Below are calculated density and volume per atom for 8 crystals that contain arsenic. The values come from LDA calculations run in the unnamed code. Unlike the other columns, the mean atomic mass does not come from the calculations but from the formula.

| crystal | density (g/cm³) | volume per atom (Å³) | mean atomic mass (u) |
|---|---|---|---|
| PtAs2 (Pa-3) | 10.91 | 17.5 | 115.0 |
| FeAs2 (Pnnm) | 7.94 | 14.3 | 68.6 |
| SrFe2As2 (I4/mmm) | 6.89 | 16.8 | 69.8 |
| SbAs (R3m) | 6.66 | 24.5 | 98.3 |
| GaAs (rock salt) | 6.61 | 18.2 | 72.3 |
| ScAs (rock salt) | 5.18 | 19.2 | 59.9 |
| GaAlAs2 (P-4m2) | 4.62 | 22.1 | 61.6 |
| B6As (R-3m) | 3.71 | 8.9 | 20.0 |

A higher mean atomic mass mostly goes with a higher density. SbAs has a higher mean atomic mass than FeAs2, 98.3 u against 68.6 u, but a lower density, 6.66 g/cm³ against 7.94 g/cm³. This runs against the trend. Volume per atom: 24.5 Å³ for SbAs, 14.3 Å³ for FeAs2. This difference is large enough that SbAs is less dense even though its atoms are heavier.

Volumes from LDA tend to be slightly too small, which makes densities slightly too high.